Crystals that contain lutetium: calculated band gap and mean nearest-neighbour distance

We calculated the band gap and mean nearest-neighbour distance of 9 crystals that contain lutetium with r2SCAN as implemented in the unnamed plane-wave code, and the table that follows reports the values obtained. Unlike the other columns, the mean atomic mass was not calculated but derived from the formula of each crystal.

```
crystal     structure  mean atomic mass (u)  band gap (eV)  mean nearest-neighbour distance (Å)
La2LuAl3O9      P-3m1                  45.2           3.87                               2.0200
LuGaIn2O6          R3                  57.0           2.74                               2.0517
Lu2WMoO8         Immm                  63.1           0.00                               1.9688
Lu3NbO7          Pnma                  66.3           3.24                               2.0663
La3LuO6            Cm                  68.8           4.29                               2.3052
NaLuSeS        I4_1md                  77.2           2.32                               2.7185
LuS         rock salt                 103.5           0.00                               2.6803
LuVMo2           P2/m                 104.5           0.00                               2.6607
Lu4O            Pm-3m                 143.2           0.00                               2.5932
```

At the upper end of the mean nearest-neighbour distance values stands NaLuSeS with 2.7185 Å, and at the lower end stands Lu2WMoO8 with 1.9688 Å. On the whole, the mean nearest-neighbour distance is larger where the mean atomic mass is higher, even if not every pair of crystals follows this pattern. An exception to the trend appears when Lu4O is compared with NaLuSeS. The mean atomic mass of Lu4O, 143.2 u, is higher than that of NaLuSeS, 77.2 u, and still its mean nearest-neighbour distance is smaller, 2.5932 Å against 2.7185 Å.